For 10 crystals of space group Pm-3m that contain oxygen, the table gives the effective electron mass and formation energy, as calculated with PBEsol in Quantum ESPRESSO.

| crystal | electron mass (mₑ) | formation energy (eV/atom) |
|---|---|---|
| CaZn3O4 | 0.165 | -1.71 |
| Li3BrO | 0.390 | -1.78 |
| Ca4Se3O | 0.382 | -2.04 |
| Ba4SeO3 | 0.450 | -2.16 |
| Ba3MgO4 | 0.246 | -2.28 |
| Sr4SeO3 | 0.452 | -2.31 |
| Ca4SeO3 | 0.474 | -2.43 |
| Mg3ZnO4 | 0.276 | -2.44 |
| Ca3ZnO4 | 0.203 | -2.58 |
| Hf3SnO8 | 0.280 | -3.04 |

CaZn3O4 has the highest formation energy in the table, -1.71 eV/atom, and Hf3SnO8 the lowest, -3.04 eV/atom. The effective electron mass does not follow the formation energy in any clear way. In the series Ca4SeO3 -2.43 eV/atom, Sr4SeO3 -2.31 eV/atom, Ba4SeO3 -2.16 eV/atom, one element moves down its group, and the formation energy rises at each step. Similar formation energy, different effective electron mass: Ba3MgO4 has -2.28 eV/atom and 0.246 mₑ, Sr4SeO3 has -2.31 eV/atom and 0.452 mₑ.